# Crystals of three elements: density, volume per atom and minimum direct gap

The table lists density, volume per atom and minimum direct gap for 13 crystals of three elements. All values were calculated with LDA in GPAW.

```
crystal,structure,density (g/cm³),volume per atom (Å³),minimum direct gap (eV)
B3AsN2,R32,2.951,12.694,1.55
K3Cu3P2,R-3m,3.616,21.232,1.19
LiNbO3,P4mm,4.107,11.955,2.66
SiSe2O6,P2_1/c,4.210,12.360,4.24
Al2GaAs3,Imm2,4.311,22.369,1.42
GaInP2,P3m1,4.596,22.265,0.63
CuScO2,P6_3/mmc,4.803,12.144,2.35
Ga2AsP,Pmn2_1,4.813,21.161,1.04
MgCdTe2,I-42d,5.019,32.415,1.53
AlIn2As3,I-4m2,5.226,25.493,0.32
Ga4TeSe3,P3m1,5.375,24.845,0.45
CsInO2,P6_3/mmc,7.223,16.078,2.31
LuTlSe2,R-3m,8.685,25.681,1.51
```

Sorting by volume per atom gives a rough picture of the minimum direct gap. Crystals with a larger volume per atom mostly have a smaller minimum direct gap. The tendency does not hold for every pair. For MgCdTe2, the volume per atom is larger than for GaInP2 (32.415 Å³ and 22.265 Å³), but the minimum direct gap is larger (1.53 eV and 0.63 eV).

Consider the 4 crystals that contain oxygen. Their volume per atom averages 13.134 Å³. The remaining crystals average 23.128 Å³. Of all crystals in the table, MgCdTe2 has the largest volume per atom, with 32.415 Å³. LiNbO3 has the smallest, with 11.955 Å³.